## Defect formation energy and maximum shift of a host atom of point defects in crystals that contain arsenic

The table lists defect formation energy and maximum shift of a host atom for 8 point defects in crystals that contain arsenic, calculated with PBEsol in VASP.

\begin{tabular}{lrrrr}
\hline
crystal & crystal structure & defect & defect formation energy (eV) & max. shift of a host atom (Å) \\
\hline
CaFe2AsP & I4mm & As-on-P antisite, cell of 25 atoms & 0.94 & 0.05 \\
LiCoAs & P4/nmm & C interstitial, cell of 25 atoms & 2.09 & 0.93 \\
AlAs & I-4m2 & Al interstitial, −1\% biaxial strain in the (001) plane, cell of 33 atoms & 3.26 & 0.20 \\
AlGaSbAs & P3m1 & Al-on-As antisite, cell of 36 atoms & 2.19 & 0.06 \\
GaIn4As2P3 & R3m & P-on-In antisite (site 1 of 4), cell of 30 atoms & 1.77 & 0.15 \\
ZrCuSiAs & P4/nmm & Cu-on-As antisite, cell of 32 atoms & 1.76 & 0.04 \\
Ga5Sb2AsP2 & Cm & P vacancy (site 1 of 2), cell of 29 atoms & 2.83 & 0.98 \\
Ga3As2P & P3m1 & P-on-Ga antisite (site 3 of 6), cell of 36 atoms & 2.45 & 0.11 \\
\hline
\end{tabular}

There is a tendency for the defect formation energy to be higher in crystals whose maximum shift of a host atom is larger. The tendency does not hold for the C interstitial in LiCoAs and the P-on-Ga antisite in Ga3As2P. The maximum shift of a host atom of the C interstitial in LiCoAs is larger, at 0.93 Å against 0.11 Å, but its defect formation energy is lower: 2.09 eV against 2.45 eV.

Another case that does not fit is the P-on-In antisite in GaIn4As2P3 compared with the Al-on-As antisite in AlGaSbAs. With 0.15 Å, the P-on-In antisite in GaIn4As2P3 has a larger maximum shift of a host atom than the Al-on-As antisite in AlGaSbAs with 0.06 Å, and still the defect formation energy of the P-on-In antisite in GaIn4As2P3 (1.77 eV) is lower than that of the Al-on-As antisite in AlGaSbAs (2.19 eV). No crystal here exceeds the defect formation energy of the Al interstitial in AlAs, which is 3.26 eV, and none falls below that of the As-on-P antisite in CaFe2AsP, which is 0.94 eV. We treat the defects as neutral, with energies for atoms exchanged with the pure elements.